The table below lists the density, band gap and mean nearest-neighbour distance of 8 crystals that contain sulfur, calculated with r2SCAN in VASP. Keep in mind that the mean atomic mass is taken from the formula and is not an output of the calculations.

| crystal | mean atomic mass (u) | density (g/cm³) | band gap (eV) | mean nearest-neighbour distance (Å) |
|---|---|---|---|---|
| Pb4SeS3 (Pmmm) | 125 | 7.6 | 0.63 | 2.9932 |
| Cd2Pb6Se5S3 (Pm) | 122 | 7.6 | 0.88 | 2.9360 |
| Hf3TiS4 (Fmm2) | 89 | 8.9 | 0.00 | 2.5623 |
| CuPbS2 (P4/mmm) | 84 | 6.8 | 0.00 | 2.6651 |
| CdCu2GeSe2S2 (C2) | 67 | 5.2 | 0.45 | 2.3360 |
| Mg4Te3S (P-4m2) | 64 | 3.5 | 2.70 | 2.6789 |
| ZrSnS4 (Cmmm) | 56 | 4.0 | 0.00 | 2.5184 |
| MnS (wurtzite) | 43 | 3.2 | 0.90 | 2.4441 |

At the two ends of the density range stand Hf3TiS4, at the top with 8.9 g/cm³, and MnS, at the bottom with 3.2 g/cm³. In this set, a higher density generally comes with a higher mean atomic mass, although the relation is not strict. The rule does not hold for every pair. Although Hf3TiS4 has the higher density (8.9 g/cm³, compared with 7.6 g/cm³ for Pb4SeS3), its mean atomic mass of 89 u is lower than the 125 u of Pb4SeS3. For Pb4SeS3 the volume per atom is 27.36 Å³, while for Hf3TiS4 it is 16.56 Å³. This difference is why Pb4SeS3 is the less dense crystal, even though its atoms are heavier. Among the crystals that contain lead, 3 in number, the mean density is 7.3 g/cm³, against 5.0 g/cm³ among the others.